The table lists the transverse speed of sound and band gap of 8 crystals of space group Imm2, which I calculated with PBE in the unnamed code.

| crystal | transverse speed of sound (km/s) | band gap (eV) |
|---|---|---|
| ZnHg2Te3 | 1.49 | 0.000 |
| PtSnSe2S2 | 2.00 | 0.491 |
| GaIn2Sb3 | 2.01 | 0.000 |
| Hf3Pb3N8 | 2.55 | 0.000 |
| SiGe | 3.82 | 0.560 |
| TiSnP2N6 | 3.85 | 0.811 |
| YTiAl2O6 | 3.91 | 0.355 |
| YScInN3 | 3.94 | 1.198 |

At the top of the range in transverse speed of sound is YScInN3 with 3.94 km/s, at the bottom ZnHg2Te3 with 1.49 km/s. Broadly, the transverse speed of sound rises with the band gap across the table, though not in every case. One exception is PtSnSe2S2: its band gap is larger than that of Hf3Pb3N8 (0.491 eV against 0.000 eV), yet its transverse speed of sound is lower (2.00 km/s against 2.55 km/s).